## Maximum atomic spin moment and band gap on the k-point mesh of crystals of space group C2/m

Using VASP 6.6.1 with r2SCAN, we computed the maximum atomic spin moment and band gap on the k-point mesh of 12 crystals of space group C2/m. The table gives the values. Before these calculations, all structures had already been relaxed with PBE+U. Gaps under 0.1 eV are given as zero.

```
crystal     max. spin moment of an atom (μB)  gap on the k-point mesh (eV)
Li2CrCoF7                                2.9                          1.51
LiTi2CoF11                               2.8                          1.42
Y5V2O12                                  0.5                          0.82
Cs2NaMnF6                                3.7                          0.81
Ba2Mn3O5                                 4.4                          0.51
Cs2V6O13                                 1.0                          0.45
V4CdO10                                  0.9                          0.26
V3GaAg2O8                                1.8                          0.13
Li3Fe2NiO6                               4.0                          0.00
Ni4Pb2O9F2                               1.4                          0.00
Li6V2NiF18                               2.0                          0.00
LiV7O12                                  1.9                          0.00
```

We found no clear connection between the band gap on the k-point mesh and the maximum atomic spin moment of these crystals. Y5V2O12 and Cs2NaMnF6 had nearly the same band gap on the k-point mesh (0.82 eV and 0.81 eV) but clearly different maximum atomic spin moments (0.5 μB and 3.7 μB). Averaged over the 6 crystals that contain vanadium, the maximum atomic spin moment was 1.4 μB. For the remaining crystals the mean was 3.2 μB. The largest maximum atomic spin moment in the table was found for Ba2Mn3O5, at 4.4 μB. The smallest maximum atomic spin moment was that of Y5V2O12, at 0.5 μB.